Calculated change in volume per atom and distance to the site's neighbours of zinc-doped crystals that contain antimony

The table lists the change in volume per atom and distance to the site's neighbours of 11 zinc-doped crystals that contain antimony. All values come from calculations with PBE in the unnamed plane-wave code.

| crystal | crystal structure | defect | change in volume (%) | mean distance to neighbours (Å) |
|---|---|---|---|---|
| Sr3LiSbO6 | R-3c | Zn-doped, cell of 44 atoms | 1.59 | 2.2844 |
| Ga4B2SbP5 | P3m1 | Zn-doped, cell of 48 atoms | -0.20 | 2.3074 |
| Ga2SbAs | P-4m2 | Zn-doped, cell of 32 atoms | -0.43 | 2.5607 |
| Al4Ga4Sb5As3 | Cm | Zn-doped, cell of 32 atoms | -0.63 | 2.5934 |
| GaInSbAs | Pmm2 | Zn-doped, cell of 32 atoms | -0.43 | 2.5938 |
| AlBSb2 | R3m | Zn-doped, cell of 28 atoms | 1.99 | 2.6555 |
| Ga3In2Sb5 | C2 | Zn-doped, cell of 30 atoms | -1.05 | 2.6604 |
| Al2Ga4InSb7 | Cm | Zn-doped, cell of 28 atoms | -0.52 | 2.6619 |
| Al2InSb3 | Cm | Zn-doped, cell of 24 atoms | -0.48 | 2.6767 |
| Ag6SnSb | Pmm2 | Zn-doped, cell of 32 atoms | -1.49 | 2.9428 |
| InSb | Cmcm | Zn-doped, cell of 24 atoms | -1.47 | 3.1177 |

The table places Zn-doped InSb at the top in distance to the site's neighbours with 3.1177 Å and Zn-doped Sr3LiSbO6 at the bottom with 2.2844 Å. Crystals with a larger distance to the site's neighbours tend to have a smaller change in volume per atom, though not in every case. One exception involves Zn-doped AlBSb2 and Zn-doped Ga2SbAs. The distance to the site's neighbours of Zn-doped AlBSb2 (2.6555 Å) exceeds that of Zn-doped Ga2SbAs (2.5607 Å), while its change in volume per atom (1.99 %) is larger than that of Zn-doped Ga2SbAs (-0.43 %). Zn-doped Sr3LiSbO6 and Zn-doped Ga4B2SbP5 have nearly the same distance to the site's neighbours (2.2844 Å and 2.3074 Å) but clearly different changes in volume per atom (1.59 % and -0.20 %).